## Computed band gaps for crystals of space group P4/mmm

The following 9 crystals of space group P4/mmm are shown with band gaps. The calculations used vdW-DF and were run in SIESTA. All calculations start from structures relaxed with LDA. The mean atomic mass is fixed by the formula. It is not an output of the calculations.

| crystal | band gap (eV) | mean atomic mass (u) |
|---|---|---|
| PtRu7 | 0.000 | 113 |
| KLaZr2O6 | 3.148 | 46 |
| BaSrHf2O6 | 3.841 | 68 |
| KLaTi2O6 | 1.967 | 37 |
| KLaHf2O6 | 3.639 | 63 |
| KLaSn2O6 | 1.743 | 51 |
| ZrTiN2 | 0.000 | 42 |
| La2ScAlO6 | 3.139 | 45 |
| CuRu7 | 0.000 | 96 |

Along KLaTi2O6 1.967 eV, KLaZr2O6 3.148 eV, KLaHf2O6 3.639 eV, one element is replaced by the next one down its group. The band gap goes up each time. In this table, the mean atomic mass does not clearly track the band gap. Crystals that contain oxygen, 6 of them, have a mean band gap of 2.913 eV. The remaining ones have a mean of 0.000 eV.

Whether every crystal here can be made is not shown by such calculations. Some exist only on paper.